The table lists the ionisation energy, electron affinity and band gap of 11 films that contain aluminium. All values were calculated with LDA in GPAW 26.7.0. A separate relaxation with r2SCAN gave the crystal structures used here.

| crystal | crystal structure | film | ionisation energy (eV) | electron affinity (eV) | band gap (eV) |
|---|---|---|---|---|---|
| Al2InSb3(010) | Imm2 | 13.3 Å | 4.75 | 4.103 | 0.6 |
| AlIn2As3(010) | Imm2 | 6.3 Å | 5.21 | 4.746 | 0.5 |
| AlGa2As3(100) | Imm2 | 8.0 Å | 5.31 | 4.286 | 1.0 |
| GaAlAs2(100) | Pmn2_1 | 8.1 Å | 5.38 | 4.323 | 1.1 |
| AlGa4As5(010) | Cm | 4.0 Å | 5.42 | 3.728 | 1.7 |
| Ga3AlAs4(11-20) | P3m1 | 4.0 Å | 5.62 | 3.799 | 1.8 |
| GaAlN2(11-20) | P3m1 | 4.7 Å | 5.72 | 4.150 | 1.6 |
| AlAs(001) | Pa-3 | 7.0 Å | 5.78 | 4.119 | 1.7 |
| Ga3AlN4(010) | Cm | 4.7 Å | 5.80 | 4.380 | 1.4 |
| AlP(11-20) | wurtzite | 11.6 Å | 5.90 | 4.091 | 1.8 |
| Al2Se3(010) | Cc | 6.7 Å | 6.08 | 4.051 | 2.0 |

The ionisation energy and the band gap tend to rise together. A higher ionisation energy usually goes with a larger band gap. An exception is Ga3AlN4(010). Its ionisation energy of 5.80 eV is higher than the 5.62 eV of Ga3AlAs4(11-20). Its band gap of 1.4 eV is smaller than the 1.8 eV of Ga3AlAs4(11-20). In this table, the band gap of Al2Se3(010) is the largest, at 2.0 eV. That of AlIn2As3(010) is the smallest, at 0.5 eV.